**Results for crystals of two elements: entropy at 298 K and mean nearest-neighbour distance**

For each of 10 crystals of two elements, the workflow calculated the entropy at 298 K and mean nearest-neighbour distance with PET-OMAD-S, using UPET. The results are collected in the following table.

```
crystal    structure  entropy at 298 K (J/(K·mol of atoms))  mean nearest-neighbour distance (Å)
Ag3Pb     Cu3Au type                                  50.47                               3.0115
Ta3Nb          Fm-3m                                  42.02                               2.8406
NaZn2    cubic Laves                                  39.37                               2.8182
RhTe2           Pa-3                                  38.24                               2.6603
Hf2Si         I4/mcm                                  33.61                               2.7084
FeTe2           Pnnm                                  32.52                               2.5209
Al3Pt          P-6m2                                  30.70                               2.6528
NiCu2           Immm                                  29.86                               2.4801
Al2Cu         I4/mcm                                  29.24                               2.5096
CrSi2         P6_222                                  17.91                               2.4538
```

The two properties tend to move together: where the mean nearest-neighbour distance is larger, the entropy at 298 K is usually higher too. The tendency does not hold for Hf2Si and RhTe2. Here the crystal with the larger mean nearest-neighbour distance is Hf2Si (2.7084 Å against 2.6603 Å), but the entropy at 298 K of Hf2Si (33.61 J/(K·mol of atoms)) is lower than that of RhTe2 (38.24 J/(K·mol of atoms)). The highest entropy at 298 K in this set belongs to Ag3Pb (50.47 J/(K·mol of atoms)), and the lowest entropy at 298 K belongs to CrSi2 (17.91 J/(K·mol of atoms)).